**Calculated band gaps for crystals of space group Immm**

We ran WC calculations in FLEUR for 8 crystals of space group Immm, and the table gives their band gaps. The geometries were taken from an earlier relaxation with r2SCAN. The mean atomic mass is not a result of the calculations. It follows directly from the formula.

\begin{tabular}{lrr}
\hline
crystal & band gap (eV) & mean atomic mass (u) \\
\hline
Li2PdO2 & 1.18 & 30.5 \\
Y2Al3N5 & 1.03 & 32.9 \\
Y3In2N5 & 0.81 & 56.6 \\
Hf3SnO8 & 2.68 & 65.2 \\
Ag2Mo & 0.00 & 103.9 \\
Hf3GaN2 & 0.00 & 105.5 \\
HgPb2S3 & 0.00 & 118.5 \\
AlW3 & 0.00 & 144.6 \\
\hline
\end{tabular}

Crystals with a larger band gap mostly have a lower mean atomic mass. An exception appears with Hf3SnO8 (band gap 2.68 eV, mean atomic mass 65.2 u) and Y2Al3N5 (band gap 1.03 eV, mean atomic mass 32.9 u): the crystal with the larger band gap, Hf3SnO8, has the higher mean atomic mass.